Listed below are the effective electron mass and band gap of 6 crystals of three elements. All values were calculated with revTPSS using VASP 6.6.1. The crystal structures were relaxed with rev-vdW-DF2 before these calculations.

```
crystal	electron mass (mₑ)	band gap (eV)
Al2PCl (P3m1)	0.362	0.5
WMoTe4 (P-6m2)	0.443	0.7
MgGeO2 (P4mm)	0.563	1.2
MgSnO2 (P4mm)	0.630	1.5
MgPbO2 (P4mm)	0.684	2.0
CaPbCl4 (P4/nmm)	0.663	3.3
```

The effective electron mass mostly increases along with the band gap. CaPbCl4 does not follow this tendency. Compared with MgPbO2, it has the larger band gap (3.3 eV against 2.0 eV), but the smaller effective electron mass (0.663 mₑ against 0.684 mₑ). Averaged over the 3 crystals that contain oxygen, the effective electron mass is 0.626 mₑ. Over the other crystals it is 0.489 mₑ.